Crystals of three elements: band gaps

For 8 crystals of three elements, the band gaps listed here come from calculations with optB88-vdW, carried out in SIESTA 5.4.2. The crystal structures used here had previously been brought to equilibrium with PBEsol. Unlike the other columns, the mean atomic mass needs no calculation of this kind, since it comes straight from the formula.

| crystal | structure | band gap (eV) | mean atomic mass (u) |
|---|---|---|---|
| TiAl3O6 | R3 | 0.00 | 22.48 |
| TiSiO4 | F-43m | 4.11 | 23.32 |
| MgSnO3 | R-3 | 2.73 | 38.20 |
| VMoN2 | Pnnm | 0.00 | 43.73 |
| Nb4VC5 | R-3m | 0.00 | 48.26 |
| Y3TaO7 | Cmcm | 3.46 | 50.88 |
| Rb4CrS4 | P-43m | 0.61 | 58.01 |
| CsInCl4 | R-3m | 1.18 | 64.92 |

Knowing the mean atomic mass of a crystal here says little about its band gap, as the two do not follow each other in any clear way. Among the 4 entries that contain oxygen, the mean band gap is 2.58 eV, while for the others it is 0.45 eV.